### Computed maximum shift of a host atom and outward shift of the neighbours for point defects in crystals that contain cobalt

The following table contains calculated values of the maximum shift of a host atom and outward shift of the neighbours for 21 point defects in crystals that contain cobalt. The calculations were performed in UPET 0.3.1 with PET-OMat-S.

| crystal | crystal structure | defect | max. shift of a host atom (Å) | mean outward shift of neighbours (Å) |
|---|---|---|---|---|
| CaZrCo4Si4 | C2/m | Si-on-Co antisite (site 1 of 2), cell of 30 atoms | 0.15 | 0.130 |
| NaCoO2 | R-3m | O vacancy, cell of 27 atoms | 0.16 | 0.055 |
| CoNi3Si4 | Pm | Si-on-Ni antisite (site 3 of 3), cell of 32 atoms | 0.25 | 0.046 |
| LaCo2B2 | I4/mmm | B vacancy, cell of 24 atoms | 0.04 | 0.026 |
| VCoNiSi3 | R3m | V vacancy, cell of 23 atoms | 0.14 | 0.024 |
| CoCu5 | R-3m | Cu-on-Co antisite, cell of 24 atoms | 0.02 | 0.022 |
| HfCoNiSi2 | I-4m2 | Hf vacancy, cell of 24 atoms | 0.07 | -0.003 |
| Co5Ni4 | I4/mmm | Co vacancy (next to 8 Co and 4 Ni), cell of 26 atoms | 0.03 | -0.008 |
| TaNbCo6 | P-6m2 | Co vacancy (site 2 of 2), cell of 23 atoms | 0.09 | -0.011 |
| Co23B6 | Fm-3m | B-on-Co antisite (next to 3 B), cell of 29 atoms | 0.44 | -0.011 |
| FeCo2Ni | I-4m2 | Co vacancy (site 1 of 2), cell of 31 atoms | 0.06 | -0.018 |
| CoNi4Si10 | Immm | Co-on-Ni antisite (site 2 of 2), cell of 30 atoms | 0.02 | -0.021 |
| Co2NiSi6 | Immm | Co-on-Ni antisite, cell of 36 atoms | 0.03 | -0.024 |
| CoNi | R-3m | Co vacancy, cell of 31 atoms | 0.03 | -0.026 |
| MnCo4Ni3 | P-4m2 | Ni vacancy (next to 8 Co, 2 Mn and 2 Ni), cell of 31 atoms | 0.06 | -0.027 |
| CoSb3 | Im-3 | Co vacancy, cell of 31 atoms | 0.06 | -0.029 |
| Al3FeCo2Ni2 | I4mm | Ni vacancy, cell of 31 atoms | 0.09 | -0.032 |
| Fe5Co3 | Im-3m | Co vacancy, cell of 31 atoms | 0.07 | -0.065 |
| TaCo3 | Cu3Au type | Ta vacancy, cell of 31 atoms | 0.09 | -0.086 |
| Fe6Co5Ni | Pmmm | Co vacancy (site 1 of 3), cell of 23 atoms | 0.11 | -0.097 |
| CoAuSi2 | Pmn2_1 | Si-on-Au antisite, cell of 32 atoms | 0.50 | -0.129 |

The maximum shift of a host atom and the outward shift of the neighbours of these crystals do not appear to be related in any clear way.